Calculated elastic constant C13, elastic constant C11, Young's modulus and elastic constant C44 of crystals of three elements

Here we compare 9 crystals of three elements. For each, the table gives the elastic constant C13, elastic constant C11, Young's modulus and elastic constant C44. These were calculated with PET-OMat-S, using UPET.

| crystal | C13 (GPa) | C11 (GPa) | Young's modulus (GPa) | C44 (GPa) |
|---|---|---|---|---|
| ScPb3B3 (R3m) | 19.20 | 68 | 25.45 | 3.97 |
| Lu3Te3N (P-62m) | 21.12 | 78 | 42.78 | 5.64 |
| NaGaS2 (I4/mcm) | 6.03 | 40 | 35.51 | 11.11 |
| Ba3Te2Se (P-6m2) | 17.33 | 47 | 40.42 | 16.70 |
| V2SiN (P4/mmm) | 70.65 | 296 | 181.10 | 31.95 |
| NiCu2Ag (P-3m1) | 88.17 | 211 | 124.62 | 37.29 |
| TiTaSi (P3_212) | 103.56 | 281 | 216.37 | 71.16 |
| Ti2TaN3 (R32) | 130.72 | 525 | 468.64 | 161.34 |
| Si2SnC3 (I-4m2) | 109.66 | 387 | 321.68 | 162.23 |

A higher Young's modulus usually means a higher elastic constant C11 in this table. The link is a tendency, not an exact one. NaGaS2 and ScPb3B3 do not fit the tendency. NaGaS2 has a higher Young's modulus (35.51 GPa, against 25.45 GPa for ScPb3B3). Its elastic constant C11 is lower all the same (40 GPa, against 68 GPa).